# Single layers and their calculated mean nearest-neighbour distance, in-plane Young's modulus, electron affinity and minimum direct gap

Each row is one of 6 single layers, and the columns give the mean nearest-neighbour distance, in-plane Young's modulus, electron affinity and minimum direct gap. The numbers are calculated, using vdW-DF-cx as implemented in SIESTA.

```
crystal  mean nearest-neighbour distance (Å)  in-plane Young's modulus (N/m)  electron affinity (eV)  minimum direct gap (eV)
CdI2                                    3.00                           27.16                   3.603                     2.72
CaI2                                    3.13                           19.52                   2.628                     4.53
As                                      2.52                           38.88                   3.827                     0.75
SnI2                                    3.20                           16.19                   3.465                     2.59
PbI2                                    3.24                           14.50                   3.443                     3.03
P                                       2.25                           55.60                   4.250                     0.77
```

Of all the crystals here, PbI2 has the largest mean nearest-neighbour distance, at 3.24 Å, and P has the smallest, at 2.25 Å. The ranking by mean nearest-neighbour distance and the ranking by in-plane Young's modulus are mirror images here: first by one is last by the other, all the way through.